Here we look at 15 crystals of three elements. The table shows their density of states near the Fermi level, formation energy and volume per atom. We calculated these values with r2SCAN, using the unnamed plane-wave code.

| crystal | DOS within 0.2 eV of the Fermi level (states/eV per atom) | formation energy (eV/atom) | volume per atom (Å³) |
|---|---|---|---|
| InNi6Sn (P-6m2) | 1.0 | -0.0934 | 12.6 |
| Ag6RhIr (P-6m2) | 0.8 | 0.3315 | 16.4 |
| Ta3WMo2 (P4/mmm) | 0.7 | -0.1647 | 16.7 |
| ZrMoN2 (P4/nmm) | 0.7 | -1.0509 | 11.0 |
| ThInIr (P-62m) | 0.6 | -0.8750 | 22.7 |
| GaInAs2 (R-3m) | 0.5 | -0.0879 | 20.9 |
| La2BiTe (I4_1/amd) | 0.5 | -1.5982 | 35.6 |
| Ni3Ag3Sn2 (P-4m2) | 0.5 | 0.0640 | 15.4 |
| Sc2Ge2B (I4/mmm) | 0.5 | -0.1793 | 19.3 |
| TaAlCu2 (P4mm) | 0.4 | -0.1461 | 13.8 |
| Al3CuRu2 (P4/mmm) | 0.3 | -0.6378 | 13.2 |
| Li2PtSb (F-43m) | 0.3 | -0.7339 | 15.7 |
| GeSnPb3 (Cm) | 0.2 | 0.1899 | 36.6 |
| HfW2Si6 (C2/m) | 0.2 | -0.3010 | 14.3 |
| Si3Ge4C (R3m) | 0.1 | 0.3176 | 18.9 |

Does the density of states near the Fermi level depend on the volume per atom here? The table gives no clear sign of it. Take the 3 crystals that contain germanium. Their volume per atom averages 24.9 Å³. The other crystals average 17.4 Å³. The volume per atom is largest for GeSnPb3. Its value is 36.6 Å³. The volume per atom is smallest for ZrMoN2. Its value is 11.0 Å³.